Below are 9 crystals of space group P4/mmm with their maximum atomic spin moment and band gap on the k-point mesh. The values come from r2SCAN calculations run in VASP. Relaxation of the structures was done earlier, using PBE+U. A gap below 0.1 eV counts as zero. Unlike the other columns, the mean atomic mass needs no calculation. The formula fixes it.

| crystal | max. spin moment of an atom (μB) | gap on the k-point mesh (eV) | mean atomic mass (u) |
|---|---|---|---|
| Mg6MnZnO8 | 4.50 | 0.65 | 25 |
| K3LiFe2F9 | 4.04 | 0.00 | 27 |
| Na2MnZnF6 | 4.58 | 1.71 | 28 |
| Ca2ScFe3O8 | 3.91 | 1.10 | 30 |
| RbKMnF4 | 4.59 | 3.09 | 36 |
| Sr4Mn3MoO12 | 3.71 | 0.00 | 40 |
| Cs2BaV4O12 | 0.00 | 2.93 | 42 |
| Ba4SrMn5O15 | 3.43 | 0.00 | 46 |
| BaLaMn2O6 | 3.40 | 0.00 | 48 |

Among these crystals, RbKMnF4 has the largest maximum atomic spin moment (4.59 μB) and Cs2BaV4O12 the smallest maximum atomic spin moment (0.00 μB). As a rule here, the maximum atomic spin moment is smaller in crystals whose mean atomic mass is higher. Compare RbKMnF4 with K3LiFe2F9. With 36 u against 27 u, RbKMnF4 has the higher mean atomic mass. Its maximum atomic spin moment, however, is larger, at 4.59 μB against 4.04 μB. Splitting the table helps here. The 3 crystals that contain barium have a mean maximum atomic spin moment of 2.28 μB, the others one of 4.22 μB.